### Formation energy and density of states near the Fermi level of crystals that contain selenium

We consider 17 crystals that contain selenium. Their formation energy and density of states near the Fermi level were calculated at the PBEsol level with VASP and are listed in the table.

```
crystal      structure  formation energy (eV/atom)  DOS within 0.2 eV of the Fermi level (states/eV per atom)
Zn2PbSe3          Immm                       -0.39                                                      0.158
LiAgSe          P4/mmm                       -0.39                                                      0.177
Zn4PbSe5        I4/mmm                       -0.35                                                      0.199
ZnCu2PbSe4       I-42m                       -0.29                                                      0.297
Sn5TeSe4         I-4m2                       -0.21                                                      0.371
Zn3Te2Se          Immm                       -0.23                                                      0.371
CuGe4Te2Se3       I4mm                       -0.09                                                      0.402
GaIn3Te3Se          Cm                       -0.30                                                      0.420
NiTeSe            P3m1                       -0.30                                                      0.485
TaNbSe5           I4mm                       -0.22                                                      0.523
NbSeO             Cmmm                       -1.56                                                      0.525
WSe3              Imma                       -0.08                                                      0.539
CoNiSe4           P2/m                       -0.34                                                      0.607
Ti2GaSeS2           C2                       -0.90                                                      0.650
MnMoSeS           P3m1                       -0.34                                                      0.753
Cu3Se2         P-42_1m                       -0.14                                                      0.813
Sc4Te2Se          R-3m                       -1.08                                                      0.987
```

Among these crystals, WSe3 has the highest formation energy, -0.08 eV/atom, and NbSeO the lowest, -1.56 eV/atom. The density of states near the Fermi level does not follow the formation energy in any evident way here.